# Computed work function and density of states near the Fermi level across films that contain silicon

Below are 12 films that contain silicon with their work function and density of states near the Fermi level, as calculated using VASP 6.6.1 with RPBE. The crystal structures had been relaxed with PBE before these calculations.

<table>
<tr><th>crystal</th><th>crystal structure</th><th>film</th><th>work function (eV)</th><th>DOS within 0.2 eV of the Fermi level (states/eV per atom)</th></tr>
<tr><td>BaSi2(11-20)</td><td>CdI2 type</td><td>10.2 Å</td><td>2.93</td><td>0.3</td></tr>
<tr><td>TiSi(100)</td><td>Cmmm</td><td>3.6 Å</td><td>3.60</td><td>1.1</td></tr>
<tr><td>ZrTiSi2(010)</td><td>Pmc2_1</td><td>15.5 Å</td><td>3.63</td><td>0.6</td></tr>
<tr><td>NbSi2(0001)</td><td>P6_422</td><td>13.2 Å</td><td>3.93</td><td>0.7</td></tr>
<tr><td>TiMoSi4(110)</td><td>F222</td><td>8.2 Å</td><td>4.14</td><td>0.5</td></tr>
<tr><td>Ta2WMoSi8(010)</td><td>Cmm2</td><td>12.0 Å</td><td>4.23</td><td>0.5</td></tr>
<tr><td>YNbSi4(010)</td><td>Amm2</td><td>7.3 Å</td><td>4.28</td><td>0.6</td></tr>
<tr><td>W3Si4Ge2(010)</td><td>C2/m</td><td>9.2 Å</td><td>4.29</td><td>0.6</td></tr>
<tr><td>TiSi2(100)</td><td>Cmcm</td><td>8.9 Å</td><td>4.38</td><td>0.6</td></tr>
<tr><td>Ni2SiGe(110)</td><td>Pmm2</td><td>6.9 Å</td><td>4.57</td><td>0.4</td></tr>
<tr><td>PtSi(010)</td><td>Pnma</td><td>7.3 Å</td><td>4.77</td><td>0.4</td></tr>
<tr><td>FeSi2(111)</td><td>fluorite</td><td>12.4 Å</td><td>4.90</td><td>0.8</td></tr>
</table>

Sorting by density of states near the Fermi level does not bring the work functions into any recognisable pattern. The largest work function in the table belongs to FeSi2(111) (4.90 eV), the smallest to BaSi2(11-20) (2.93 eV).